Below are 7 films with (010) faces. For each one, the table shows the surface energy, mean nearest-neighbour distance and density of states near the Fermi level that come out of our LDA calculations in VASP.

```
crystal	crystal structure	film	surface energy (J/m²)	mean nearest-neighbour distance (Å)	DOS within 0.2 eV of the Fermi level (states/eV per atom)
CuAuSn2(010)	Pnnm	14.4 Å	0.9	2.6303	0.432
ZrTiSi4(010)	Amm2	7.1 Å	2.2	2.4775	0.656
PdPTe(010)	Cm	3.6 Å	0.6	2.3062	0.415
TiCoNi2Si2(010)	Pmc2_1	20.5 Å	2.6	2.2756	0.797
AlCoNiAs(010)	Pmc2_1	5.7 Å	2.4	2.2735	0.682
TiO(010)	C2/m	6.1 Å	1.6	1.9795	0.416
IrWO4(010)	Cmmm	13.3 Å	1.3	1.9472	0.355
```

The density of states near the Fermi level runs from 0.355 states/eV per atom for IrWO4(010) up to 0.797 states/eV per atom for TiCoNi2Si2(010). Surface energy and density of states near the Fermi level tend to move together here: a higher surface energy usually comes with a higher density of states near the Fermi level. Take TiO(010) and CuAuSn2(010). The surface energy of TiO(010) is higher, 1.6 J/m² against 0.9 J/m², but its density of states near the Fermi level, 0.416 states/eV per atom, is lower than that of CuAuSn2(010), 0.432 states/eV per atom. The 3 crystals that contain titanium have a mean density of states near the Fermi level of 0.623 states/eV per atom, and the others have one of 0.471 states/eV per atom.